Using r2SCAN as implemented in VASP 6.6.1, we computed the density of states near the Fermi level and mean nearest-neighbour distance of 8 crystals that contain tantalum. The table below summarizes these values. The mean atomic mass is included for reference and is obtained from the formula alone, not from the calculations.

\begin{tabular}{lrrrr}
\hline
crystal & structure & mean atomic mass (u) & DOS within 0.2 eV of the Fermi level (states/eV per atom) & mean nearest-neighbour distance (Å) \\
\hline
Zr3TaAl2C2 & P3m1 & 66.58 & 0.34 & 2.43 \\
Ta3V2C5 & C2/m & 70.48 & 0.46 & 2.13 \\
Zr3TaGe2C2 & Cmm2 & 77.99 & 0.45 & 2.21 \\
TiTaCu2Ag & I4mm & 92.76 & 0.95 & 2.69 \\
TaCoCu & Imma & 101.14 & 1.16 & 2.51 \\
TaWSi2 & R-3m & 105.24 & 0.69 & 2.52 \\
TiTa2Nb2Ru5 & P4/mmm & 110.09 & 0.82 & 2.69 \\
Ta5VN3 & Cm & 110.86 & 0.38 & 2.10 \\
\hline
\end{tabular}

Crystals with a higher density of states near the Fermi level tend to have a larger mean nearest-neighbour distance as well. The trend does not hold for Ta3V2C5 and Zr3TaAl2C2. Although the density of states near the Fermi level of Ta3V2C5, 0.46 states/eV per atom, is higher than that of Zr3TaAl2C2, 0.34 states/eV per atom, its mean nearest-neighbour distance is smaller, at 2.13 Å against 2.43 Å. Another case that runs against the trend involves TaCoCu and TiTa2Nb2Ru5. Although the density of states near the Fermi level of TaCoCu is higher (1.16 states/eV per atom versus 0.82 states/eV per atom), its mean nearest-neighbour distance (2.51 Å) is smaller than that of TiTa2Nb2Ru5 (2.69 Å).